So we have 18 films with (110) faces. For each, the table shows the work function and density of states near the Fermi level, calculated with PBE. The code was GPAW.

| crystal | crystal structure | film | work function (eV) | DOS within 0.2 eV of the Fermi level (states/eV per atom) |
|---|---|---|---|---|
| Ir(110) | fcc | 6.8 Å | 4.7 | 1.569 |
| Ti2Ag(110) | I4/mmm | 10.4 Å | 3.8 | 1.511 |
| MnGaFePt(110) | F-43m | 4.2 Å | 4.4 | 1.272 |
| TaNb(110) | – | 9 Å, Nb at the surface | 4.5 | 1.211 |
| GaCo(110) | CsCl type | 6.1 Å | 4.8 | 1.006 |
| ZnFeCo2(110) | P4/mmm | 8.1 Å | 4.8 | 1.002 |
| VNiPt(110) | Imm2 | 10.8 Å | 5.0 | 0.990 |
| Mn2ZnAl(110) | P4/mmm | 7.7 Å | 4.4 | 0.867 |
| ZrNi(110) | Cmcm | 12.5 Å | 3.0 | 0.846 |
| ZrMnInAu(110) | P4mm | 9.8 Å | 4.0 | 0.748 |
| HfTiN2(110) | P4/mmm | 4.4 Å | 2.6 | 0.558 |
| InTe(110) | rock salt | 20.0 Å | 4.3 | 0.522 |
| TiWSi4(110) | F222 | 8.2 Å | 4.3 | 0.521 |
| Ga4Ni3(110) | C2/m | 10.9 Å | 4.3 | 0.518 |
| MgPb(110) | P4/mmm | 15.7 Å | 3.8 | 0.484 |
| AlNi2Sb(110) | Pmm2 | 9.6 Å | 4.4 | 0.455 |
| Ti2CN(110) | P4/mmm | 4.3 Å | 3.3 | 0.373 |
| IrWO5(110) | Amm2 | 6.8 Å | 6.5 | 0.364 |

Which crystal has the largest work function? That's IrWO5(110), at 6.5 eV. The smallest belongs to HfTiN2(110), at 2.6 eV. What about the work function and the density of states near the Fermi level? In this table I don't see a clear link between them. Split the table. The 4 crystals that contain titanium have a mean work function of 3.5 eV. The others have 4.5 eV.